Calculations with Stillinger-Weber in LAMMPS 22 Jul 2025 supply the volume per atom and density of 11 crystals that contain selenium, and the table collects the results. Mean atomic mass is included for comparison, but it comes from the formula and not from the calculations.

| crystal | structure | mean atomic mass (u) | volume per atom (Å³) | density (g/cm³) |
|---|---|---|---|---|
| Zn4CdSe2S3 | Cm | 62.81 | 22.046 | 4.73 |
| Zn5CdTeSeS4 | Cm | 64.51 | 22.643 | 4.73 |
| Zn4Se3S | Cc | 66.31 | 22.074 | 4.99 |
| Zn4Se3S | Amm2 | 66.31 | 22.066 | 4.99 |
| Zn5Te2SeS2 | C222_1 | 72.52 | 23.962 | 5.03 |
| Zn5Se4S | R3m | 67.48 | 22.208 | 5.05 |
| Zn3TeSe2 | Imm2 | 80.28 | 24.741 | 5.39 |
| Zn3CdSe4 | Cm | 78.05 | 23.909 | 5.42 |
| Zn7HgSe7S | Pm | 77.69 | 23.035 | 5.60 |
| Zn3CdTe3Se | R3m | 96.29 | 28.218 | 5.67 |
| Zn4Hg4TeSe3S4 | P3m1 | 97.29 | 24.676 | 6.55 |

Zn7HgSe7S and Zn3CdTe3Se have nearly the same density, 5.60 g/cm³ and 5.67 g/cm³, yet their mean atomic mass differs clearly, at 77.69 u and 96.29 u respectively. If we order the crystals by density, we see that those with a higher density mostly also have a higher mean atomic mass, though not in every case. A counterexample is provided by Zn7HgSe7S, whose density of 5.60 g/cm³ is higher than the 5.39 g/cm³ of Zn3TeSe2, while its mean atomic mass (77.69 u) is nevertheless lower than the 80.28 u of Zn3TeSe2. Density is the mean atomic mass divided by the volume per atom, and this explains why Zn3TeSe2 is less dense than Zn7HgSe7S despite its heavier atoms. Those atoms take up more room, 24.741 Å³ as opposed to 23.035 Å³, and the larger volume outweighs the higher mass.